The 17 films with (110) faces that contain cobalt in the table are listed with their density of states near the Fermi level and net spin moment per atom. These were obtained from calculations with r2SCAN in the unnamed plane-wave code. The structures used here are those relaxed with PBEsol.

| crystal | crystal structure | film | DOS within 0.2 eV of the Fermi level (states/eV per atom) | net moment per atom (μB) |
|---|---|---|---|---|
| CoNiPd2(110) | – | 8 Å, Co at the surface | 1.1 | 0.93 |
| CoNiRu2(110) | Pmmm | 8.4 Å | 1.1 | 0.56 |
| FeCo2Pt(110) | Pmmm | 6.3 Å | 0.9 | 1.79 |
| FeCo2Ni3(110) | P4mm | 5.2 Å | 0.9 | 1.50 |
| CoRu2Sn(110) | Heusler | 6.5 Å | 0.8 | 1.04 |
| CoPd(110) | Pmmm | 4.2 Å | 0.8 | 1.17 |
| MnCoNiPt(110) | – | 8 Å, Mn at the surface | 0.7 | 1.73 |
| CoCuPt2(110) | Pmmm | 6.5 Å | 0.6 | 0.69 |
| MnAlInCo(110) | – | 8 Å, In at the surface | 0.6 | 0.85 |
| In2CoNi(110) | P4/mmm | 4.4 Å | 0.6 | 0.47 |
| FeCoB(110) | Fmmm | 5.3 Å | 0.6 | 1.24 |
| CoCu2(110) | C2/m | 9.4 Å | 0.5 | 0.63 |
| Al6Co5Ni4Cu5(110) | – | 10 Å, Ni at the surface | 0.5 | 0.41 |
| MnCo2Si(110) | Heusler | 7.9 Å | 0.5 | 1.30 |
| FeCo(110) | CsCl type | 7.9 Å | 0.4 | 2.33 |
| MnCoRhSi(110) | – | 8 Å, Rh at the surface | 0.4 | 1.20 |
| Zn4CoNiPt2(110) | – | 9 Å, Co at the surface | 0.3 | 0.24 |

No clear connection between the net spin moment per atom and the density of states near the Fermi level can be seen here. The largest net spin moment per atom belongs to FeCo(110) (2.33 μB), the smallest net spin moment per atom to Zn4CoNiPt2(110) (0.24 μB).